We calculate the density, lattice parameter a and maximum zone-centre phonon frequency without LO shift of 6 crystals of space group P3m1 that contain nitrogen with PET-OMat-S+D3(BJ), using UPET, and collect the results in the table below.

<table>
<tr><th>crystal</th><th>density (g/cm³)</th><th>a (Å)</th><th>max. phonon at Γ, no LO shift (cm⁻¹)</th></tr>
<tr><td>Al2GaP2N</td><td>3.3</td><td>3.5913</td><td>574</td></tr>
<tr><td>Ga3AsN4</td><td>5.6</td><td>3.1936</td><td>622</td></tr>
<tr><td>YScGaN3</td><td>5.8</td><td>3.2388</td><td>617</td></tr>
<tr><td>Sc2Ga3InN6</td><td>6.5</td><td>3.1164</td><td>668</td></tr>
<tr><td>La3Sc2InN6</td><td>6.6</td><td>3.4703</td><td>541</td></tr>
<tr><td>SiPbN2</td><td>7.3</td><td>3.1228</td><td>919</td></tr>
</table>

Crystals with a larger lattice parameter a mostly have a lower maximum zone-centre phonon frequency without LO shift. A comparison of Al2GaP2N and La3Sc2InN6 runs against this tendency. Al2GaP2N has the larger lattice parameter a of the two (3.5913 Å against 3.4703 Å), while its maximum zone-centre phonon frequency without LO shift (574 cm⁻¹) is higher than that of La3Sc2InN6 (541 cm⁻¹). The maximum zone-centre phonon frequency without LO shift is highest for SiPbN2, at 919 cm⁻¹, and lowest for La3Sc2InN6, at 541 cm⁻¹.